Maximum zone-centre phonon frequency without LO shift and Young's modulus of crystals of space group R3m

Here are maximum zone-centre phonon frequency without LO shift and Young's modulus for 9 crystals of space group R3m. All values come from optB88-vdW calculations run in SIESTA 5.4.2.

```
crystal,"max. phonon at Γ, no LO shift (cm⁻¹)",Young's modulus (GPa)
GaBN2,1058.20,316
AlBP2,693.32,172
GaBAsP,695.04,163
InBSbP,662.50,106
PdPtS2,297.34,69
Zn4TeSe3,243.26,58
Al2SeS,470.45,45
GaInS2,314.78,44
In2SeS,256.70,40
```

On the whole, crystals with a higher Young's modulus also have a higher maximum zone-centre phonon frequency without LO shift, though not every pair follows this. Not every pair follows it. For PdPtS2 the Young's modulus is 69 GPa and for Al2SeS it is 45 GPa, but the maximum zone-centre phonon frequency without LO shift of PdPtS2 (297.34 cm⁻¹) is lower than that of Al2SeS (470.45 cm⁻¹).